Substitution energy, change in volume per atom and density of states near the Fermi level of point defects in crystals that contain molybdenum

Listed here are 11 point defects in crystals that contain molybdenum together with their substitution energy, change in volume per atom and density of states near the Fermi level, each value having been calculated at the PBEsol level in Quantum ESPRESSO.

| crystal | crystal structure | defect | substitution energy (eV) | change in volume (%) | DOS within 0.4 eV of the Fermi level (states/eV per atom) |
|---|---|---|---|---|---|
| WMo2 | CdI2 type | Cr-doped, cell of 27 atoms | 0.338 | -0.968 | 0.6 |
| HfMo2 | cubic Laves | Nb-doped, cell of 24 atoms | 0.663 | -0.495 | 0.6 |
| TaMo | CsCl type | Nb-doped, cell of 32 atoms | 0.126 | 0.006 | 0.7 |
| TiMo3 | Pm-3n | Ta-doped, cell of 32 atoms | -0.060 | 0.551 | 0.9 |
| MoN | P6_3/mmc | Fe-doped, cell of 32 atoms | 1.212 | -0.624 | 0.4 |
| MoSiC2 | P3m1 | Sb-doped, cell of 32 atoms | 2.829 | 2.679 | 0.4 |
| NbMoN2 | P-6m2 | Sn-doped, cell of 36 atoms | 2.755 | 2.235 | 0.4 |
| Ti2NbMoN4 | P-3m1 | Sb-doped, cell of 32 atoms | 5.070 | 2.572 | 0.5 |
| La2TiMoN4 | P-6m2 | C-doped, cell of 32 atoms | 2.665 | 0.637 | 0.2 |
| W2MoN3 | P-6m2 | S-doped, cell of 24 atoms | 2.260 | 3.400 | 0.5 |
| W3Mo4 | R3m | Cr-doped, cell of 28 atoms | 0.330 | -0.924 | 0.6 |

Among the crystals in the table, S-doped W2MoN3 has the largest change in volume per atom, at 3.400 %, while Cr-doped WMo2 has the smallest, at -0.968 %. As a rule, those crystals whose substitution energy is higher also have a change in volume per atom that is larger. Not every pair follows the trend. Cr-doped WMo2, whose substitution energy is higher than that of Ta-doped TiMo3 (0.338 eV versus -0.060 eV), has a change in volume per atom of -0.968 %, which is smaller than the 0.551 % found for Ta-doped TiMo3. Similarly, whereas Fe-doped MoN has a higher substitution energy than Nb-doped TaMo (1.212 eV and 0.126 eV respectively), the change in volume per atom of Fe-doped MoN is smaller than that of Nb-doped TaMo, with values of -0.624 % and 0.006 %.

Defect energies are for neutral defects, with atoms exchanged with the pure elements.